Young's modulus, elastic constant C11 and elastic constant C44 of crystals that contain oxygen

We consider 8 crystals that contain oxygen. Their Young's modulus, elastic constant C11 and elastic constant C44 were calculated with MACE 0.3.16 at the MACE-MPA-0+D3(BJ) level and are listed below.

```
crystal           Young's modulus (GPa)  C11 (GPa)  C44 (GPa)
AlInO3 (R32)                        233     345.78         84
Mg2TiGeO6 (R3)                      225     322.24         77
SrZrO3 (P4/mbm)                     225     230.99         86
CaZn3O4 (R-3m)                      147     242.71         55
Li2TaSbO6 (R3)                      101     204.51         21
InAgO2 (R-3m)                        87     144.56         14
Ba3SnO5 (I4/mcm)                     81      97.99         38
GeO2 (P3_121)                        70      70.21         33
```

In general, a higher elastic constant C11 goes together with a higher Young's modulus. Compare CaZn3O4 with SrZrO3. The elastic constant C11 is higher for CaZn3O4 (242.71 GPa, against 230.99 GPa), while the Young's modulus of CaZn3O4 is lower (147 GPa, against 225 GPa). The Young's modulus is highest for AlInO3, at 233 GPa, and lowest for GeO2, at 70 GPa.